### Calculated band gaps for crystals that contain gallium

This table covers 7 crystals that contain gallium. Their band gaps were calculated in GPAW at the MS2 level. The structures had been relaxed beforehand with HSE06. Mean atomic mass is set by the formula alone and is not a calculated quantity.

| crystal | structure | mean atomic mass (u) | band gap (eV) |
|---|---|---|---|
| GaBiSeO6 | P312 | 50.41 | 2.05 |
| GaBiTeO6 | P312 | 55.81 | 2.56 |
| AlGa2As2P | Imm2 | 57.87 | 1.65 |
| GaWBiO6 | P312 | 62.06 | 1.69 |
| CaMgGaAgSe4 | I-4 | 69.73 | 1.71 |
| Ga3CuAsPTe2 | I2_12_12_1 | 79.23 | 0.44 |
| Ga2CuAgTe2Se2 | C2 | 90.50 | 0.43 |

Of all entries, GaBiTeO6 has the largest band gap, at 2.56 eV, and Ga2CuAgTe2Se2 the smallest, at 0.43 eV. Crystals with a higher mean atomic mass tend to have a smaller band gap. CaMgGaAgSe4 runs against this trend: its mean atomic mass is higher than that of AlGa2As2P (69.73 u against 57.87 u), yet its band gap, at 1.71 eV, is larger than the 1.65 eV of AlGa2As2P. For the 3 crystals that contain oxygen, the mean band gap is 2.10 eV, compared with 1.06 eV for all other entries.